### Crystals of space group Cm: band gaps

TASK calculations in GPAW gave the band gaps listed here for 7 crystals of space group Cm. All crystal structures had been relaxed with another method, LDA, before these runs. The mean atomic mass follows from the formula alone and was not calculated.

```
crystal	band gap (eV)	mean atomic mass (u)
Zn4TeSe3	2.5	78.25
Mg4TeSe3	4.4	57.72
Hg6Te3SeS2	0.0	144.12
ScGa2PO7	6.2	29.76
BaSrTi2O6	2.8	41.67
AlGa2InAs4	1.8	72.62
Cd6Te3SeS2	1.9	100.03
```

Mean atomic mass and band gap mostly run opposite: a higher mean atomic mass usually comes with a smaller band gap. Zn4TeSe3 and AlGa2InAs4 are an exception. With 78.25 u against 72.62 u, Zn4TeSe3 has the higher mean atomic mass, yet its band gap of 2.5 eV is larger than the 1.8 eV of AlGa2InAs4. ScGa2PO7 has the largest band gap in the table, 6.2 eV, and Hg6Te3SeS2 the smallest band gap, 0.0 eV.